# Maximum atomic spin moment and gap between filled and empty levels of indium vacancies

We calculated the maximum atomic spin moment and gap between filled and empty levels of 8 indium vacancies with r2SCAN, using the unnamed plane-wave code. The results are collected in the table. Before these calculations, all structures had already been relaxed with PBE.

| crystal | crystal structure | defect | max. spin moment of an atom (μB) | gap between filled and empty levels (eV) |
|---|---|---|---|---|
| AlGaIn2O6 | P-6m2 | In vacancy, cell of 39 atoms | 0.368 | 0.000 |
| ScIn2N3 | Cmc2_1 | In vacancy (site 1 of 2), cell of 23 atoms | 0.693 | 0.342 |
| InAlN2 | Cm | In vacancy (site 3 of 3), cell of 35 atoms | 0.641 | 0.136 |
| AlGaIn4N6 | Cm | In vacancy (site 1 of 4), cell of 35 atoms | 0.570 | 0.163 |
| GaInS3 | R3c | In vacancy, cell of 29 atoms | 0.274 | 0.000 |
| In2PN | P-4m2 | In vacancy, cell of 31 atoms | 0.241 | 0.000 |
| AlInCu2O4 | P-3m1 | In vacancy, cell of 31 atoms | 0.244 | 0.000 |
| YGaIn2O6 | R3 | In vacancy (site 1 of 2), cell of 39 atoms | 0.559 | 0.303 |

Crystals with a larger maximum atomic spin moment mostly had a larger gap between filled and empty levels as well, though not in every case. The In vacancy in InAlN2 and the In vacancy in YGaIn2O6 went against the tendency. The maximum atomic spin moment was larger for the In vacancy in InAlN2 (0.641 μB) than for the In vacancy in YGaIn2O6 (0.559 μB), while the gap between filled and empty levels of the In vacancy in InAlN2 (0.136 eV) was smaller than that of the In vacancy in YGaIn2O6 (0.303 eV). The In vacancy in AlGaIn4N6 and the In vacancy in YGaIn2O6 were close in maximum atomic spin moment, at 0.570 μB and 0.559 μB, yet far apart in gap between filled and empty levels, at 0.163 eV and 0.303 eV.